Mean nearest-neighbour distance and formation energy for a set of crystals that contain selenium

Calculations with PBE in VASP 6.6.1 gave the mean nearest-neighbour distance and formation energy of the 16 crystals that contain selenium in this table.

| crystal | mean nearest-neighbour distance (Å) | formation energy (eV/atom) |
|---|---|---|
| Pb6SeS5 (P-3m1) | 3.014 | −0.55 |
| BaAu2Se2 (I4/mmm) | 2.934 | −0.67 |
| Mg2Mn2Te3Se (P3m1) | 2.877 | −0.51 |
| Rb3KSe2Br12 (P-4m2) | 2.873 | −1.01 |
| HgSnTeSe (Ima2) | 2.867 | −0.11 |
| CdSnTeSe (Ima2) | 2.850 | −0.29 |
| In6Se7 (P2_1/m) | 2.755 | −0.48 |
| Hg5PbSe6 (P3m1) | 2.730 | −0.22 |
| ZrTi2Pb3Se9 (P-3m1) | 2.643 | −0.67 |
| In2CdSe4 (Ama2) | 2.624 | −0.56 |
| InAuSe (Cmme) | 2.623 | −0.06 |
| Zr3TiSe8 (Amm2) | 2.576 | −1.17 |
| Mn3CdSe4 (P3m1) | 2.576 | −0.43 |
| Al2CuAgSe2S2 (P1) | 2.354 | −0.69 |
| Zr3TiSe2O6 (Pm) | 2.111 | −2.69 |
| TeSe3O12 (P-1) | 1.841 | −0.28 |

The formation energy ranges from −2.69 eV/atom for Zr3TiSe2O6 to −0.06 eV/atom for InAuSe. Sorting by mean nearest-neighbour distance does not sort the crystals by formation energy in any clear way. The 3 crystals that contain zirconium have a mean formation energy of −1.51 eV/atom, the others one of −0.45 eV/atom.